**Calculated minimum direct gap, formation energy and mean nearest-neighbour distance of crystals that contain magnesium**

This table collects the minimum direct gap, formation energy and mean nearest-neighbour distance of 9 crystals that contain magnesium. Each value was calculated in CP2K 2026.2 with PBE.

```
crystal,structure,minimum direct gap (eV),formation energy (eV/atom),mean nearest-neighbour distance (Å)
Mg4ZnCdO6,P-3m1,1.9,-2.0940,2.174
Mg6SiGe2,Immm,0.4,-0.2116,2.788
MgZnCd2S4,P3m1,1.5,-0.8768,2.465
MgZnTe2,Cm,1.3,-0.6997,2.723
MgSn2PbO6,P4/mmm,1.7,-1.2597,2.205
MgPbS2,R3m,1.4,-0.8354,2.625
MgCd7Se8,P3m1,0.6,-0.7278,2.679
NaMgF3,cubic perovskite,6.2,-3.1276,2.158
NaMgSb,P4/nmm,0.9,-0.5015,3.025
```

In general, a higher formation energy goes with a larger mean nearest-neighbour distance, although the trend is not strict. The comparison of Mg6SiGe2 with NaMgSb departs from the trend: the formation energy is -0.2116 eV/atom for Mg6SiGe2 and -0.5015 eV/atom for NaMgSb, but the mean nearest-neighbour distance is 2.788 Å and 3.025 Å, so Mg6SiGe2 has the smaller value. Among these crystals, Mg6SiGe2 has the highest formation energy, at -0.2116 eV/atom, and NaMgF3 the lowest, at -3.1276 eV/atom.

Calculations of this kind do not show whether all of these crystals can be made, and some of them exist only on paper.